Computed Drude plasma energy and elastic constant C44 of crystals that contain silver

We report Drude plasma energy and elastic constant C44 of 11 crystals that contain silver, all computed with PBEsol using the unnamed plane-wave code.

```
crystal,Drude plasma energy (eV),C44 (GPa)
TiAgRu2 (I-4m2),3.828,132.40
TiAgIr2 (P4/mmm),4.314,150.07
AgPd3 (I4/mmm),4.993,79.82
Ta2AgRu (I4/mmm),5.786,114.97
NiAgRu2 (P4/mmm),6.417,131.12
Ag2PtIr (P4/mmm),6.498,56.92
Cu2AgIr (P3m1),6.813,44.36
LiAg (CsCl type),7.677,35.38
InAgAu (half-Heusler),8.060,1.89
AlAg (R-3m),8.079,32.48
MgAg (CsCl type),8.510,55.70
```

The elastic constant C44 is highest for TiAgIr2, at 150.07 GPa, and lowest for InAgAu, at 1.89 GPa. Where the Drude plasma energy is higher, the elastic constant C44 is usually lower. An exception is NiAgRu2: its Drude plasma energy is higher than that of AgPd3 (6.417 eV against 4.993 eV), yet its elastic constant C44 is higher (131.12 GPa against 79.82 GPa). A further exception is MgAg: its Drude plasma energy is higher than that of LiAg (8.510 eV vs. 7.677 eV), yet its elastic constant C44 is higher (55.70 GPa vs. 35.38 GPa). Despite similar Drude plasma energies, 6.417 eV and 6.498 eV, the elastic constant C44 of NiAgRu2 (131.12 GPa) differs clearly from that of Ag2PtIr (56.92 GPa). The 3 crystals that contain ruthenium have a mean elastic constant C44 of 126.16 GPa, against 57.08 GPa for the rest.